All values in the table are calculated. They cover the band gap and effective hole mass of 6 sheets that contain tellurium and come from r2SCAN runs in VASP. Before the calculations, the structures were relaxed using PBEsol.

\begin{tabular}{lrr}
\hline
crystal & band gap (eV) & hole mass (mₑ) \\
\hline
Bi4Sb2Te3S6 & 0.92 & 0.95 \\
Bi4Sb2Te9 & 1.04 & 0.49 \\
Bi3SbTe3Se3 & 1.16 & 0.49 \\
SbAs3Te3Se3 & 0.74 & 0.32 \\
GeSnSb4Te8 & 0.58 & 0.31 \\
Sn2TeSe & 0.67 & 0.09 \\
\hline
\end{tabular}

- In most cases a crystal with a larger effective hole mass also has a larger band gap.
- The tendency does not hold for Bi4Sb2Te3S6 against Bi3SbTe3Se3: the effective hole mass is larger for Bi4Sb2Te3S6 (0.95 mₑ against 0.49 mₑ), whereas its band gap is smaller (0.92 eV against 1.16 eV).
- The 3 crystals that contain bismuth have a mean band gap of 1.04 eV, against 0.66 eV for the rest.
- Bi3SbTe3Se3 has the largest band gap in the table (1.16 eV), and GeSnSb4Te8 the smallest band gap (0.58 eV).